For 11 films with (11-20) faces I calculated the electron affinity, ionisation energy and band gap with PBE+D3, using GPAW 26.7.0. The results are in the table below. All structures come from an earlier relaxation with PBE.

| crystal | crystal structure | film | electron affinity (eV) | ionisation energy (eV) | band gap (eV) |
|---|---|---|---|---|---|
| Mg2AsI(11-20) | R3m | 11.2 Å | 3.8 | 5.0 | 1.2 |
| Ga2InSbAs2(11-20) | P3m1 | 8.6 Å | 3.9 | 4.8 | 0.9 |
| GaP(11-20) | – | 8 Å, P at the surface | 3.7 | 5.5 | 1.8 |
| LiCuCl2(11-20) | P3m1 | 3.9 Å | 2.6 | 5.1 | 2.5 |
| CdHgTeSe(11-20) | R3m | 6.8 Å | 4.1 | 5.2 | 1.1 |
| Sr2IBrCl2(11-20) | R3m | 4.8 Å | 2.3 | 6.4 | 4.1 |
| AlGaSbAs(11-20) | P3m1 | 4.2 Å | 3.5 | 5.2 | 1.7 |
| Al2SbAs(11-20) | R3m | 4.2 Å | 3.5 | 5.2 | 1.7 |
| Ga2PN(11-20) | – | 8 Å, N at the surface | 4.3 | 5.1 | 0.8 |
| AlGaSbP(11-20) | R3m | 4.1 Å | 3.7 | 5.4 | 1.7 |
| CuAgCl2(11-20) | P3m1 | 7.9 Å | 4.1 | 5.4 | 1.4 |

The largest electron affinity in the table belongs to Ga2PN(11-20) (4.3 eV), the smallest to Sr2IBrCl2(11-20) (2.3 eV). On the whole, electron affinity falls as band gap rises in this table, with some exceptions. GaP(11-20) does not fit the trend. Compared with AlGaSbAs(11-20), its band gap is larger (1.8 eV against 1.7 eV), while its electron affinity is larger (3.7 eV against 3.5 eV). The 3 crystals that contain chlorine have a mean electron affinity of 3.0 eV. The others average 3.8 eV.